# Calculated formation energy, density and volume per atom of crystals that contain zinc

Calculations with MACE-MPA-0 in MACE 0.3.16 were made for 15 crystals that contain zinc, and the formation energy, density and volume per atom obtained from them are listed below. No calculation was needed for the mean atomic mass, which was obtained from the formula of each crystal.

```
crystal          structure  mean atomic mass (u)  formation energy (eV/atom)  density (g/cm³)  volume per atom (Å³)
ZnNi                P4/mmm                  62.0                       -0.25              8.5                  12.1
La2HfZnO6            Fm-3m                  61.8                       -3.04              7.7                  13.3
ZnNiSb        half-Heusler                  81.9                       -0.23              7.7                  17.7
ZnHgPb6Se8            P2/m                 133.8                       -0.49              7.4                  30.2
Zn2TeSe               Amm2                  84.3                       -0.36              6.0                  23.3
MnZn5Te4Se2             Cm                  87.5                       -0.51              5.2                  28.0
Zn4SO3                P3m1                  42.7                       -1.29              5.0                  14.1
Mg2Zn2Te2SeS          P4mm                  68.2                       -0.67              5.0                  22.8
LiZn3B              P6/mmm                  42.8                        0.24              4.9                  14.5
ZnGeO2              P4/nmm                  42.5                       -1.21              4.8                  14.8
Mg9ZnCd2O12           C2/m                  29.2                       -2.40              4.7                  10.4
Mg8ZnCdO10            R-3m                  26.6                       -2.51              4.4                  10.1
Mg8ZnCdO10            P2/m                  26.6                       -2.50              4.4                  10.1
Mg3Zn5O8                C2                  33.0                       -2.00              4.3                  12.9
MgZn5S6                 Cm                  45.3                       -0.91              3.6                  20.7
```

Among the crystals of the table, LiZn3B had the highest formation energy, at 0.24 eV/atom, and La2HfZnO6 the lowest, at -3.04 eV/atom. The formation energy and the mean atomic mass went largely together: a higher formation energy usually came with a higher mean atomic mass. An exception was found in LiZn3B and MnZn5Te4Se2. Although the formation energy was higher for LiZn3B (0.24 eV/atom) than for MnZn5Te4Se2 (-0.51 eV/atom), the mean atomic mass of LiZn3B was lower: 42.8 u against 87.5 u. Crystals that contain oxygen, of which there were 7, had a mean formation energy of -2.14 eV/atom, compared with -0.40 eV/atom for all others.